The table holds calculated surface energy and mean nearest-neighbour distance for 11 films with (10-10) faces. The method was PET-MAD-S 1.6, and the program was UPET 0.3.1.

| crystal | crystal structure | film | surface energy (J/m²) | mean nearest-neighbour distance (Å) |
|---|---|---|---|---|
| Ag(10-10) | hcp | 14.9 Å | 0.95 | 2.870 |
| Al(10-10) | hcp | 9.8 Å | 0.96 | 2.816 |
| Mg5Au(10-10) | R32 | 4.6 Å | 0.82 | 2.770 |
| ZrRe2(10-10) | P6_3/mmc | 13.7 Å | 2.90 | 2.699 |
| GaSb(10-10) | wurtzite | 7.5 Å | 0.49 | 2.611 |
| TaW2(10-10) | P-3m1 | 3.9 Å | 3.40 | 2.488 |
| CdS(10-10) | P6_3mc | 7.3 Å | 0.47 | 2.447 |
| GaAs(10-10) | wurtzite | 7.0 Å | 0.58 | 2.401 |
| NbN(10-10) | NiAs type | 12.9 Å | 2.35 | 2.178 |
| Hf2TiC3(10-10) | P-3m1 | 5.5 Å | 3.92 | 2.073 |
| K2GeF6(10-10) | P-3m1 | 14.6 Å | 0.27 | 2.017 |

Of all the crystals, Ag(10-10) has the largest mean nearest-neighbour distance. It is 2.870 Å. At the other end stands K2GeF6(10-10), with 2.017 Å. Compare the mean nearest-neighbour distance with the surface energy. No clear pattern appears.